**Density and mean nearest-neighbour distance, calculated for crystals of space group Pm**

Calculated values of density and mean nearest-neighbour distance are given for 12 crystals of space group Pm. The calculations used LDA in SIESTA. Mean atomic masses are taken from the formulae, not from the calculations.

| crystal | density (g/cm³) | mean nearest-neighbour distance (Å) | mean atomic mass (u) |
|---|---|---|---|
| In3SbAsP | 5.52 | 2.6017 | 95.35 |
| ReMo3Se3S5 | 6.77 | 2.4163 | 72.61 |
| Pt4Te2Se3S3 | 9.33 | 2.4457 | 114.05 |
| Al2Ga3In3N8 | 6.07 | 1.9412 | 44.98 |
| TaVS5 | 4.83 | 2.2736 | 56.03 |
| ZrHfP2I2 | 6.37 | 2.6544 | 97.58 |
| HfPtTe2Se2 | 9.09 | 2.6168 | 131.12 |
| ZrHf3Se2S6 | 6.40 | 2.5274 | 81.42 |
| Si3Ge3N8 | 4.36 | 1.7652 | 29.59 |
| Ni2Ru2SiGe3 | 8.76 | 2.3635 | 70.69 |
| PtIr3SiGe3 | 13.97 | 2.4413 | 127.21 |
| HfTi2NiSi4 | 6.41 | 2.4096 | 55.66 |

The largest mean nearest-neighbour distance belongs to ZrHfP2I2 and the smallest mean nearest-neighbour distance to Si3Ge3N8. The mean nearest-neighbour distance and the mean atomic mass broadly move together: crystals with a larger mean nearest-neighbour distance generally have a higher mean atomic mass.

Compare In3SbAsP with PtIr3SiGe3: the mean nearest-neighbour distance is 2.6017 Å against 2.4413 Å, so larger for In3SbAsP, while the mean atomic mass of In3SbAsP is lower, 95.35 u against 127.21 u. Compare PtIr3SiGe3 and HfTi2NiSi4: close in mean nearest-neighbour distance (2.4413 Å, 2.4096 Å), they are well apart in mean atomic mass (127.21 u, 55.66 u).